Listed here are 17 crystals that contain lanthanum together with their volume per atom, elastic constant C33 and density. The calculations used PET-MAD-S 1.6 as implemented in UPET.

\begin{tabular}{lrrrr}
\hline
crystal & structure & volume per atom (Å³) & C33 (GPa) & density (g/cm³) \\
\hline
La2VMoN4 & P-6m2 & 12.47 & 447.71 & 8.00 \\
LaB5C & P4mm & 9.89 & 442.75 & 4.92 \\
LaScAlN3 & P3m1 & 12.34 & 381.57 & 5.67 \\
LaH2F & P4/mmm & 25.71 & 209.12 & 2.58 \\
LaYPt4Si4 & P4mm & 17.70 & 200.35 & 10.51 \\
LaYGa4Pt4 & P4mm & 18.95 & 147.01 & 11.28 \\
La2CdPd4Pb & P-3m1 & 22.15 & 106.40 & 9.59 \\
La2ZnGaAg4 & R-3m & 21.73 & 102.54 & 8.07 \\
LaTeF & P4/nmm & 23.81 & 86.73 & 6.64 \\
La2Be3Sb4 & P-6m2 & 29.71 & 82.60 & 4.92 \\
LaSc2S4Cl & P4/mmm & 28.91 & 77.26 & 2.82 \\
LaCuPCl & R3m & 31.81 & 76.40 & 3.51 \\
La2MgCdAg4 & P4/mmm & 23.32 & 68.51 & 7.53 \\
La2InAgSb4 & P-4m2 & 28.11 & 66.92 & 7.29 \\
La2MgTlAg4 & P4/mmm & 23.77 & 66.31 & 8.19 \\
LaIn2Sn & P4/mmm & 26.66 & 62.55 & 7.59 \\
La2I3Br3 & P-6 & 35.32 & 51.67 & 5.28 \\
\hline
\end{tabular}

As a rule, the entries with a larger volume per atom are those with a lower elastic constant C33. La2Be3Sb4 and La2MgTlAg4 go against this: La2Be3Sb4 has the larger volume per atom of the two (29.71 Å³ against 23.77 Å³), yet its elastic constant C33 is higher, 82.60 GPa against 66.31 GPa. The highest elastic constant C33 in the table belongs to La2VMoN4, at 447.71 GPa, and the lowest to La2I3Br3, at 51.67 GPa.